Below, 21 crystals of 5 elements are listed together with their Poisson's ratio and formation energy. All values were obtained from calculations with MACE-MPA-0 in MACE.

```
crystal	structure	Poisson's ratio	formation energy (eV/atom)
AlGaIn2Sb2As2	Fmm2	0.3044	-0.20
GaIn5SbAs4P	Pm	0.3157	-0.21
BaZrAl4SiGe3	Pm	0.3116	-0.23
Ga2In2SbAsP2	Pmm2	0.3036	-0.23
Zn2Cu4GeSnSe8	Amm2	0.3298	-0.38
NiPd3Pt2SiGe2	Pm	0.3899	-0.53
Zn4Cd2Te2SeS3	Cm	0.3242	-0.58
Sr2Pd4SbAs2P	P4mm	0.3412	-0.77
Li16TaNbP8O	R3	0.2454	-0.83
MgZnCd2Se2S2	P3m1	0.3438	-0.83
CaMgSnPBr3	Pmmm	0.2859	-1.14
Y2Sc4AlInN8	P-1	0.2278	-1.43
Zn2Cd2Ge3SnO12	R3	0.3318	-1.62
MgGa2In2CdO8	Cm	0.3493	-1.90
ZnAl2In2CdO8	Imm2	0.3170	-2.10
Mg3Zn3Al3GaO12	Cm	0.3530	-2.42
KLaTiRuO6	P4/mmm	0.3134	-2.52
BaSrHfRuO6	F-43m	0.2928	-2.72
BaSrTiSnO6	Pmmm	0.2522	-2.78
ScTiInSiO7	P1	0.3244	-2.92
LuYSc2Ta4O16	C2	0.3312	-3.36
```

The Poisson's ratio ranges from 0.2278 for Y2Sc4AlInN8 to 0.3899 for NiPd3Pt2SiGe2. Within this set, the formation energy gives no clear indication of the Poisson's ratio.

Calculations of this kind do not show whether all of these crystals can be made, and some of them exist only on paper.